**Shear modulus and density of crystals that contain titanium**

Calculations with PBE in SIESTA 5.4.2 gave shear modulus and density for 6 crystals that contain titanium. The results are listed below. Unlike the other values, the mean atomic mass is fixed by the formula.

<table>
<tr><th>crystal</th><th>structure</th><th>shear modulus (GPa)</th><th>density (g/cm³)</th><th>mean atomic mass (u)</th></tr>
<tr><td>TiPtGe</td><td>half-Heusler</td><td>55.2</td><td>9.687</td><td>105.2</td></tr>
<tr><td>Ti2PI</td><td>P-6m2</td><td>51.5</td><td>5.453</td><td>63.4</td></tr>
<tr><td>TiCu</td><td>CsCl type</td><td>49.0</td><td>6.352</td><td>55.7</td></tr>
<tr><td>Ti6AlTlN2</td><td>Fm-3m</td><td>20.1</td><td>6.205</td><td>54.7</td></tr>
<tr><td>TiMoN</td><td>P2_1/c</td><td>89.2</td><td>7.142</td><td>52.6</td></tr>
<tr><td>TiSi</td><td>Cmmm</td><td>45.8</td><td>4.285</td><td>38.0</td></tr>
</table>

TiMoN has the highest shear modulus in the table, 89.2 GPa. The lowest shear modulus belongs to Ti6AlTlN2, with 20.1 GPa. Where the shear modulus is higher, the density is mostly higher too. Ti2PI does not follow this. Its shear modulus is higher than that of TiCu, 51.5 GPa against 49.0 GPa. Yet its density is lower: 5.453 g/cm³ against 6.352 g/cm³.